This table summarizes mean nearest-neighbour distance, lattice parameter c and density of 6 crystals of space group P6_3/mcm that contain silicon, as computed at the r2SCAN level with GPAW 26.7.0.

| crystal | mean nearest-neighbour distance (Å) | c (Å) | density (g/cm³) |
|---|---|---|---|
| Mo5Si3 | 2.509 | 5.0432 | 8.104 |
| Ti3V2Si3 | 2.530 | 4.9328 | 4.784 |
| Ta5Si3 | 2.603 | 5.2424 | 12.849 |
| Nb5Si3 | 2.609 | 5.2542 | 7.019 |
| Zr3Ti2Si3 | 2.702 | 5.3239 | 5.381 |
| Zr3Ta2Si3 | 2.707 | 5.3810 | 8.380 |

In general, lattice parameter c and mean nearest-neighbour distance rise together in this set. This does not hold for Mo5Si3 and Ti3V2Si3: Mo5Si3 has the larger lattice parameter c (5.0432 Å against 4.9328 Å), but its mean nearest-neighbour distance is smaller (2.509 Å against 2.530 Å). We find the smallest mean nearest-neighbour distance for Mo5Si3, 2.509 Å, and the largest for Zr3Ta2Si3, 2.707 Å.